### Transverse speed of sound, shear modulus and elastic constant C12 of crystals that contain nitrogen

Below, 10 crystals that contain nitrogen are listed together with their transverse speed of sound, shear modulus and elastic constant C12. All values were computed in UPET 0.3.1 with PET-MAD-S 1.6+D3(BJ).

```
crystal,structure,transverse speed of sound (km/s),shear modulus (GPa),C12 (GPa)
BaCaNCl,R3m,2.7,30,31.05
SrCa2SbN,P4/mmm,3.4,48,32.02
GaIn4N5,R3m,2.9,58,105.42
Zr3Si3N8,R-3m,4.0,82,193.53
GaBPN,P3m1,5.0,113,77.46
Al5GaN6,P31m,5.7,125,124.75
YSc2N3,P-3m1,5.5,150,79.77
MgGeN2,R-3m,5.4,164,145.14
GaBN2,P-4m2,5.7,179,62.78
TaN,I4_1md,4.0,245,111.81
```

A higher shear modulus is, for most entries, accompanied by a higher transverse speed of sound. The trend does not hold for TaN and Al5GaN6. Although the shear modulus of TaN, 245 GPa, is higher than that of Al5GaN6, 125 GPa, the transverse speed of sound of TaN (4.0 km/s) is lower than that of Al5GaN6 (5.7 km/s). The highest shear modulus in the table belongs to TaN (245 GPa), the lowest shear modulus to BaCaNCl (30 GPa).